The following table gathers 12 films that contain aluminium, together with their density of states near the Fermi level, surface energy, mean nearest-neighbour distance and band gap as calculated at the PBE level in the unnamed plane-wave code.

```
crystal           crystal structure    film  DOS within 0.2 eV of the Fermi level (states/eV per atom)  surface energy (J/m²)  mean nearest-neighbour distance (Å)  band gap (eV)
AlRh(110)                 CsCl type  17.0 Å                                                       0.30                   1.76                               2.5552            0.0
Al4Cu3(100)                    C2/m  13.0 Å                                                       0.35                   1.02                               2.5883            0.0
HfNbAlC(11-20)                P-3m1   6.4 Å                                                       0.68                   2.36                               2.2728            0.0
HfAl(11-20)                 WC type   9.2 Å                                                       0.74                   1.42                               2.8522            0.0
Nb2AlC(10-10)              P6_3/mmc  13.5 Å                                                       0.55                   2.81                               2.3241            0.0
TiTaAlC(10-10)                P-3m1   5.3 Å                                                       0.72                   2.56                               2.2676            0.0
SrAl2GaSi(11-20)              P-3m1   6.3 Å                                                       0.22                   0.73                               2.6407            0.0
Ba3Al2Si2(010)                 Immm  10.2 Å                                                       0.73                   0.68                               2.8823            0.0
Al5W(10-10)                  P6_322   4.3 Å                                                       0.70                   1.92                               2.6357            0.0
La2AlGa3Ni2(100)               Cmmm  10.6 Å                                                       0.96                   1.23                               2.6084            0.0
Al3CoNiPt(110)                 C2/m   4.9 Å                                                       0.53                   1.61                               2.4221            0.0
Ti2AlN(11-20)              P6_3/mmc   4.5 Å                                                       0.61                   2.17                               2.1806            0.0
```

There is a general tendency in the table for the surface energy to decrease as the mean nearest-neighbour distance increases. Contrary to this tendency, Nb2AlC(10-10) has a larger mean nearest-neighbour distance than Ti2AlN(11-20) (2.3241 Å against 2.1806 Å), while its surface energy is higher (2.81 J/m² against 2.17 J/m²). Compare SrAl2GaSi(11-20) and Al5W(10-10): their mean nearest-neighbour distance is almost the same (2.6407 Å and 2.6357 Å), but their surface energy clearly differs, 0.73 J/m² against 1.92 J/m².